We have now completed r2SCAN calculations in GPAW for 16 films with (001) faces, and the table below gives the resulting mean nearest-neighbour distance and density of states near the Fermi level for each of them.

| crystal | crystal structure | film | mean nearest-neighbour distance (Å) | DOS within 0.2 eV of the Fermi level (states/eV per atom) |
|---|---|---|---|---|
| Pt(001) | fcc | 9.8 Å | 2.764 | 1.686 |
| Au(001) | fcc | 8.3 Å | 2.906 | 0.268 |
| HfTa2Si6(001) | C222 | 13.3 Å | 2.580 | 0.452 |
| Al(001) | fcc | 6.0 Å | 2.820 | 0.408 |
| TiC(001) | rock salt | 6.4 Å | 2.128 | 0.169 |
| In(001) | I4/mmm | 13.6 Å | 3.289 | 0.403 |
| CuAg(001) | P4/nmm | 21.5 Å | 2.597 | 0.281 |
| TiCu2(001) | Cmcm | 8.7 Å | 2.550 | 0.612 |
| TaC(001) | rock salt | 11.2 Å | 2.181 | 0.310 |
| Ge(001) | Pm-3m | 10.8 Å | 2.577 | 0.446 |
| AlMoB(001) | Cmcm | 4.6 Å | 2.136 | 0.618 |
| Pd4Se(001) | P-42_1c | 5.6 Å | 2.406 | 0.797 |
| Ga2Cu(001) | P4/mmm | 5.8 Å | 2.620 | 0.473 |
| TiGe2(001) | Fddd | 10.9 Å | 2.620 | 0.672 |
| ZrN(001) | rock salt | 11.4 Å | 2.250 | 0.339 |
| Mo(001) | bcc | 6.3 Å | 2.595 | 1.290 |

As far as this table shows, the mean nearest-neighbour distance and the density of states near the Fermi level vary independently of each other. The density of states near the Fermi level of HfTa2Si6(001) and of Mo(001) differs clearly (0.452 states/eV per atom and 1.290 states/eV per atom) even though their mean nearest-neighbour distance is nearly identical (2.580 Å and 2.595 Å).